Films that contain nickel: surface energy, work function and density of states near the Fermi level

Here we look at 11 films that contain nickel. For each of them the table gives the surface energy, work function and density of states near the Fermi level, calculated with PBE in VASP.

```
crystal	crystal structure	film	surface energy (J/m²)	work function (eV)	DOS within 0.2 eV of the Fermi level (states/eV per atom)
NiCuTe2(10-10)	P-3m1	10.8 Å	0.4	4.776	0.605
LaNiSi(110)	I4_1md	7.4 Å	1.1	3.406	0.700
NiPdSi2(100)	Pmn2_1	5.1 Å	1.4	4.499	0.390
Co2NiSi6(100)	Immm	3.8 Å	1.5	4.707	0.543
Al3Ni2(0001)	P-3m1	19.6 Å	1.7	4.235	0.266
CoNiGe2(010)	Pmc2_1	17.8 Å	1.8	4.404	0.392
Ni3Pt(100)	C2/m	8.5 Å	1.8	5.209	1.681
VCo2NiSi2(100)	Pmn2_1	3.6 Å	2.2	4.591	0.906
Co3NiSi4(100)	P2_1	8.9 Å	2.2	4.785	0.765
FeNi4(100)	C2/m	7.2 Å	2.3	4.765	1.442
NiIr(110)	P4/mmm	3.8 Å	2.5	5.312	1.797
```

Crystals with a larger work function tend to have a higher density of states near the Fermi level as well. The tendency is not without exceptions. Compare NiCuTe2(10-10) with VCo2NiSi2(100): the work function of NiCuTe2(10-10), 4.776 eV, is larger than the 4.591 eV of VCo2NiSi2(100), and yet the density of states near the Fermi level of NiCuTe2(10-10), 0.605 states/eV per atom, is lower than that of VCo2NiSi2(100), 0.906 states/eV per atom. The same kind of exception appears for NiPdSi2(100) and LaNiSi(110). Although the work function of NiPdSi2(100) (4.499 eV) is larger than that of LaNiSi(110) (3.406 eV), the density of states near the Fermi level of NiPdSi2(100) (0.390 states/eV per atom) is lower than that of LaNiSi(110) (0.700 states/eV per atom). A similar work function does not mean a similar density of states near the Fermi level. NiCuTe2(10-10) (4.776 eV) and FeNi4(100) (4.765 eV) show this, with densities of states near the Fermi level of 0.605 states/eV per atom and 1.442 states/eV per atom.